Crystals with the wurtzite structure: lattice parameter a and maximum zone-centre phonon frequency without LO shift

The table lists the lattice parameter a and maximum zone-centre phonon frequency without LO shift of 8 crystals with the wurtzite structure, calculated with MACE-MPA-0 in MACE.

| crystal | a (Å) | max. phonon at Γ, no LO shift (cm⁻¹) |
|---|---|---|
| InSb | 4.679 | 173 |
| CdSe | 4.412 | 164 |
| MgSe | 4.262 | 262 |
| SiSn | 4.262 | 304 |
| InP | 4.218 | 319 |
| CdS | 4.204 | 274 |
| MgO | 3.287 | 513 |
| CuH | 2.807 | 1119 |

A larger lattice parameter a usually goes with a lower maximum zone-centre phonon frequency without LO shift in this set. InSb and CdSe go the other way. InSb has the larger lattice parameter a, 4.679 Å against 4.412 Å, and still its maximum zone-centre phonon frequency without LO shift is higher, 173 cm⁻¹ against 164 cm⁻¹.